**A table of electron affinity and surface energy relative to the bulk and H2 for films with (110) faces**

We calculated the electron affinity and surface energy relative to the bulk and H2 of 6 films with (110) faces using PBE as implemented in GPAW. The table below collects the values.

| crystal | crystal structure | film | electron affinity (eV) | surface energy against bulk and H2 (J/m²) |
|---|---|---|---|---|
| Sn(110) | diamond | 9.4 Å, H-capped | 4.292 | 0.5 |
| Ge(110) | Ia-3 | 7.5 Å, H-capped | 3.999 | 0.4 |
| SiGe(110) | zinc blende | 13.9 Å, H-capped | 3.527 | 0.2 |
| Si(110) | diamond | 15.5 Å, H-capped | 3.763 | 0.1 |
| SiC(110) | zinc blende | 15.5 Å, H-capped | 3.372 | -0.1 |
| SnC(110) | zinc blende | 9.0 Å, H-capped | 2.850 | -0.2 |

The electron affinity ranged from 2.850 eV for SnC(110) to 4.292 eV for Sn(110). Where the surface energy relative to the bulk and H2 was higher, the electron affinity was usually larger too. A counterexample came from SiGe(110) and Si(110): with 0.2 J/m² the surface energy relative to the bulk and H2 of SiGe(110) was higher than the 0.1 J/m² of Si(110), but its electron affinity of 3.527 eV was smaller than 3.763 eV.